Table of change in volume per atom and distance to the site's neighbours for zinc-doped crystals

Listed here are 8 zinc-doped crystals with their change in volume per atom and distance to the site's neighbours. The values were calculated with r2SCAN+D3(BJ), using VASP.

```
crystal     crystal structure                      defect  change in volume (%)  mean distance to neighbours (Å)
SbI3                      R-3  Zn-doped, cell of 32 atoms                  -2.7                             2.86
Ga2In2Te3S               P3m1  Zn-doped, cell of 32 atoms                  -2.5                             2.62
AlGaIn2Te4               P3m1  Zn-doped, cell of 32 atoms                  -1.2                             2.61
Al2TeSe                  P3m1  Zn-doped, cell of 32 atoms                  -1.7                             2.51
GaInSe2                  P3m1  Zn-doped, cell of 32 atoms                  -1.2                             2.50
WS2                  P6_3/mmc  Zn-doped, cell of 24 atoms                   1.5                             2.46
Mg2Al2Se5               P-3m1  Zn-doped, cell of 36 atoms                  -0.3                             2.45
GeS2                 P4_2/nmc  Zn-doped, cell of 24 atoms                  -0.7                             2.29
```

As a rule, though not without exceptions, the crystals whose distance to the site's neighbours is larger have the smaller change in volume per atom. Compared with Zn-doped GeS2, Zn-doped WS2 has the larger distance to the site's neighbours (2.46 Å against 2.29 Å) and yet the larger change in volume per atom (1.5 % against -0.7 %). Close agreement in distance to the site's neighbours between Zn-doped WS2 and Zn-doped Mg2Al2Se5 (2.46 Å against 2.45 Å) is not matched in change in volume per atom, where the values are 1.5 % and -0.3 %. No crystal in the table exceeds the change in volume per atom of Zn-doped WS2, which is 1.5 %, and none falls below that of Zn-doped SbI3, which is -2.7 %.